**Table of crystals that contain nickel with formation energy and maximum zone-centre phonon frequency without LO shift**

We calculate formation energy and maximum zone-centre phonon frequency without LO shift for 11 crystals that contain nickel with PET-OMat-S, running UPET 0.3.1, and list the results below.

| crystal | structure | formation energy (eV/atom) | max. phonon at Γ, no LO shift (cm⁻¹) |
|---|---|---|---|
| InNi3AgBi | P-6m2 | 0.229 | 213.43 |
| In2Ni4CuAg | Pm | −0.002 | 230.92 |
| Ni2W | I4/mmm | −0.018 | 261.05 |
| Fe3Ni4Hg | Pmmm | 0.087 | 266.68 |
| AlNi3 | Fm-3m | −0.376 | 322.08 |
| AlGaNiRu | P4mm | −0.516 | 332.72 |
| TiNiSiGe | Pmn2_1 | −0.398 | 359.39 |
| Al2CoNi | Pmma | −0.618 | 364.14 |
| CoNiSi2 | P4/mmm | −0.352 | 368.26 |
| Zr2CoNi2RuSi4 | C222 | −0.782 | 481.42 |
| Zr2Ni2IrRuSi4 | C222 | −0.812 | 499.41 |

The maximum zone-centre phonon frequency without LO shift spans from 213.43 cm⁻¹ for InNi3AgBi to 499.41 cm⁻¹ for Zr2Ni2IrRuSi4. The formation energy and the maximum zone-centre phonon frequency without LO shift tend to move in opposite directions: a higher formation energy usually comes with a lower maximum zone-centre phonon frequency without LO shift. Not every pair follows the pattern. For CoNiSi2 and AlGaNiRu, the formation energies are −0.352 eV/atom and −0.516 eV/atom, so CoNiSi2 has the higher formation energy, yet the maximum zone-centre phonon frequencies without LO shift are 368.26 cm⁻¹ and 332.72 cm⁻¹, and the maximum zone-centre phonon frequency without LO shift of CoNiSi2 is the higher one. Mean maximum zone-centre phonon frequency without LO shift: 427.12 cm⁻¹ for the 4 crystals that contain silicon, 284.43 cm⁻¹ for all others.